Calculated density and mean nearest-neighbour distance of crystals that contain arsenic

This table holds density and mean nearest-neighbour distance for 6 crystals that contain arsenic. The calculations used r2SCAN+SOC as implemented in the unnamed code.

| crystal | structure | density (g/cm³) | mean nearest-neighbour distance (Å) |
|---|---|---|---|
| BaPdAs | P-6m2 | 6.73 | 2.8339 |
| In3AgAs2Se2 | P-4m2 | 5.57 | 2.6365 |
| Al2InSb2As | Cm | 4.68 | 2.5739 |
| ZnInAsTe | R3m | 5.56 | 2.5408 |
| Al5In2Sb2As5 | R3m | 4.46 | 2.5343 |
| AlIn3As3N | P3m1 | 5.38 | 2.4032 |

The highest density is found for BaPdAs (6.73 g/cm³), the lowest density for Al5In2Sb2As5 (4.46 g/cm³). Crystals with a higher density mostly have a larger mean nearest-neighbour distance as well.

ZnInAsTe and Al2InSb2As break the trend. With 5.56 g/cm³, the density of ZnInAsTe is higher than the 4.68 g/cm³ of Al2InSb2As. The mean nearest-neighbour distance of ZnInAsTe is smaller, though: 2.5408 Å against 2.5739 Å. Of the crystals, 3 contain aluminium. Their mean density is 4.84 g/cm³, against 5.95 g/cm³ for the others.